Given: the transverse speed of sound and elastic constant C12 of 9 crystals that contain magnesium, as calculated with PBEsol in the unnamed plane-wave code. Calculations of this kind do not establish that all these crystals can be made, and some are known only on paper.

```
crystal	structure	transverse speed of sound (km/s)	C12 (GPa)
Mg2Cd2TeSe3	R3m	1.8	36.24
MgZn5Te5S	P3m1	2.0	36.76
MgPb2Br6	P-31m	1.4	24.84
MgHg2Te3	P3m1	1.4	32.31
SrMgGe	P-6m2	2.5	29.42
MgCdSe2	P-3m1	2.0	52.38
MgZnGeSnO6	R3	3.3	137.67
ThMg2	cubic Laves	1.8	34.79
MgBeSi2As4	I-4	3.2	51.15
```

MgZnGeSnO6 has the highest elastic constant C12 in the table, 137.67 GPa. MgPb2Br6 has the lowest elastic constant C12, 24.84 GPa. Crystals with a higher transverse speed of sound mostly have a higher elastic constant C12. The tendency does not hold for SrMgGe against Mg2Cd2TeSe3. With a transverse speed of sound of 2.5 km/s against 1.8 km/s, SrMgGe still has an elastic constant C12 of 29.42 GPa, which is lower than the 36.24 GPa of Mg2Cd2TeSe3.